**Crystals of two elements: calculated minimum optical phonon frequency and band gap**

For 19 crystals of two elements, the minimum optical phonon frequency and band gap were calculated with r2SCAN+SOC, using the unnamed code. The results are given in the following table.

| crystal | min. optical phonon at Γ (cm⁻¹) | band gap (eV) |
|---|---|---|
| CdSe (wurtzite) | 33.9 | 0.992 |
| SnO2 (P4_2/nmc) | -51.4 | 1.710 |
| ZrO2 (P4_2/nmc) | 102.8 | 4.598 |
| GaN (wurtzite) | 142.4 | 2.349 |
| NbZn2 (cubic Laves) | 106.7 | 0.000 |
| CdS (wurtzite) | 42.4 | 1.621 |
| NaIn (Fd-3m) | 105.0 | 0.000 |
| MgZn2 (cubic Laves) | 85.2 | 0.000 |
| La3Pb (Cu3Au type) | 67.0 | 0.000 |
| TiO2 (P4_2/nmc) | -69.8 | 2.938 |
| CdTe (wurtzite) | 28.2 | 0.950 |
| HfO2 (P4_2/nmc) | 57.5 | 5.278 |
| AlN (wurtzite) | 249.5 | 4.879 |
| La3In (Cu3Au type) | 28.3 | 0.000 |
| BN (wurtzite) | 487.2 | 5.745 |
| ZrZn2 (cubic Laves) | 107.8 | 0.000 |
| TaBe2 (cubic Laves) | 177.8 | 0.000 |
| TaZn2 (cubic Laves) | 105.0 | 0.000 |
| CuAg (Pmmn) | 70.5 | 0.000 |

The band gap did not follow the minimum optical phonon frequency in any recognizable way among these crystals. For the series CdS 42.4 cm⁻¹, CdSe 33.9 cm⁻¹, CdTe 28.2 cm⁻¹, which differed only in one element taken from successive periods of the same group, the minimum optical phonon frequency decreased each time. For the rest of the table the mean minimum optical phonon frequency was 62.3 cm⁻¹, whereas for the 3 crystals that contain nitrogen it was 293.0 cm⁻¹. Among these crystals, TiO2 had the lowest minimum optical phonon frequency (-69.8 cm⁻¹) and BN the highest (487.2 cm⁻¹). Where a frequency in the table appeared as a negative number, it stood for an imaginary frequency, and the structure was therefore not stable in that form.